Calculated density and lattice parameter a of crystals of space group P-43m that contain oxygen

The table below lists the density and lattice parameter a of 6 crystals of space group P-43m that contain oxygen. I calculate all values with rigid-ion Morse in LAMMPS.

<table>
<tr><th>crystal</th><th>density (g/cm³)</th><th>a (Å)</th></tr>
<tr><td>Mg3ZnO4</td><td>3.498</td><td>4.579</td></tr>
<tr><td>CaZn3O4</td><td>4.749</td><td>4.717</td></tr>
<tr><td>MgZn3O4</td><td>5.017</td><td>4.549</td></tr>
<tr><td>Zr3SiO8</td><td>5.504</td><td>5.061</td></tr>
<tr><td>Zr3TiO8</td><td>5.612</td><td>5.105</td></tr>
<tr><td>Zr3GeO8</td><td>5.992</td><td>5.084</td></tr>
</table>

I see a tendency for the lattice parameter a to be larger in crystals whose density is higher. Compare MgZn3O4 with Mg3ZnO4. The density is 5.017 g/cm³ for MgZn3O4 and 3.498 g/cm³ for Mg3ZnO4. The lattice parameter a is 4.549 Å and 4.579 Å. So MgZn3O4 has the higher density and yet the smaller lattice parameter a.